We start from 16 crystals of space group I4/mmm that contain ruthenium. For each of them the table gives the mean nearest-neighbour distance and formation energy, calculated at the SevenNet-l3i5 level with SevenNet.

| crystal | mean nearest-neighbour distance (Å) | formation energy (eV/atom) |
|---|---|---|
| YRu2P2 | 2.51 | -1.054 |
| Ta3NbRu4 | 2.73 | -0.283 |
| YRu2Si2 | 2.54 | -0.919 |
| LiTlRu2 | 2.67 | 0.414 |
| AlRu7 | 2.62 | -0.049 |
| Ba2RuO4 | 2.24 | -2.002 |
| Ca2RuO4 | 2.05 | -2.059 |
| Ni4Ru5 | 2.55 | 0.118 |
| Sr2RuO4 | 2.14 | -2.077 |
| BaRu2As2 | 2.66 | -0.711 |
| CoIrRu2 | 2.66 | 0.062 |
| Ti3Ru4 | 2.58 | -0.333 |
| Al4Co2RhRu | 2.52 | -0.772 |
| Al4CoNiRu2 | 2.55 | -0.670 |
| RuPb2O4 | 2.14 | -0.947 |
| PtRhRu2 | 2.72 | 0.043 |

In most cases, the crystal with the higher formation energy also has the larger mean nearest-neighbour distance. The tendency does not hold for Ni4Ru5 and Ta3NbRu4. The formation energy of Ni4Ru5 is higher, 0.118 eV/atom against -0.283 eV/atom, but its mean nearest-neighbour distance, 2.55 Å, is smaller than that of Ta3NbRu4, 2.73 Å. No crystal in the table exceeds LiTlRu2 in formation energy (0.414 eV/atom), and none falls below Sr2RuO4 (-2.077 eV/atom). Averaged over the 4 crystals that contain oxygen, the formation energy is -1.771 eV/atom. For the remaining crystals the average is -0.346 eV/atom.